Electron affinity and band gap for a set of single layers that contain oxygen

We report here the electron affinity and band gap of 7 single layers that contain oxygen. Each value comes from an HSE06@PBE calculation run in GPAW. The crystal structures used here had been relaxed beforehand with PBE.

| crystal | electron affinity (eV) | band gap (eV) |
|---|---|---|
| MoO2 | 5.3 | 1.67 |
| PtO2 | 5.0 | 3.18 |
| WO2 | 4.6 | 2.15 |
| Be2SnSe6O | 4.2 | 2.28 |
| Pb4SO3 | 2.5 | 2.59 |
| SnO | 2.1 | 3.92 |
| MgH2O2 | 1.0 | 5.00 |

When the crystals are compared pairwise, the one with the larger band gap mostly has the smaller electron affinity. An exception is found in PtO2 and Be2SnSe6O. The band gap is 3.18 eV for PtO2 and 2.28 eV for Be2SnSe6O, so PtO2 has the larger band gap, while its electron affinity, 5.0 eV, is larger than that of Be2SnSe6O, 4.2 eV. The electron affinity ranges from 1.0 eV for MgH2O2 to 5.3 eV for MoO2.